What follows is a table of density of states near the Fermi level, density and volume per atom for 7 crystals of space group Pmmn that contain silver, computed with VASP 6.6.1 at the r2SCAN level. The mean atomic mass listed here follows from the formula and is therefore independent of the calculations.

| crystal | DOS within 0.2 eV of the Fermi level (states/eV per atom) | mean atomic mass (u) | density (g/cm³) | volume per atom (Å³) |
|---|---|---|---|---|
| Ag2PdSn | 0.35 | 110 | 10.3 | 17.7 |
| Cu3Ag | 0.32 | 75 | 9.5 | 13.0 |
| CuAg2Sn | 0.27 | 99 | 9.5 | 17.3 |
| AlAg3 | 0.30 | 88 | 8.8 | 16.6 |
| AlAg | 0.21 | 67 | 6.9 | 16.3 |
| Ag3Sn | 0.26 | 111 | 9.7 | 18.8 |
| AgAu3 | 0.31 | 175 | 16.5 | 17.5 |

As a rule, though not without exceptions, the crystals whose volume per atom is larger are also those whose mean atomic mass is higher. One departure from this trend is Ag2PdSn: its volume per atom of 17.7 Å³ is larger than that of AgAu3 (17.5 Å³), yet its mean atomic mass, 110 u, is lower than the 175 u of AgAu3.